Calculations with VASP at the PBEsol level yielded the substitution energy and distance to the site's neighbours reported below for 9 tungsten-doped crystals.

| crystal | crystal structure | defect | substitution energy (eV) | mean distance to neighbours (Å) |
|---|---|---|---|---|
| TiTaSi4 | Amm2 | W-doped, cell of 30 atoms | 1.2 | 2.68 |
| Co3Mo | P6_3/mmc | W-doped, cell of 24 atoms | -0.1 | 2.52 |
| TaCo2 | cubic Laves | W-doped, cell of 24 atoms | 0.7 | 2.39 |
| ZrHfN2 | P4/mmm | W-doped, −0.8% biaxial strain in the (001) plane, cell of 32 atoms | 3.7 | 2.23 |
| TaNbC2 | R-3m | W-doped, cell of 28 atoms | 1.6 | 2.21 |
| TaNbN2 | P-6m2 | W-doped, cell of 48 atoms | 1.6 | 2.19 |
| RuO2 | P4_2/mnm | W-doped, cell of 24 atoms | -2.9 | 1.94 |
| InN | wurtzite | W-doped, cell of 36 atoms | 0.7 | 1.91 |
| Ta2O5 | Pbam | W-doped, cell of 28 atoms | 3.4 | 1.88 |

Of all entries, W-doped TiTaSi4 shows the largest distance to the site's neighbours, 2.68 Å, and W-doped Ta2O5 the smallest, 1.88 Å. Comparing the substitution energy with the distance to the site's neighbours, we find no clear trend in this table. All defects are neutral, and their energies refer to atoms exchanged with the pure elements.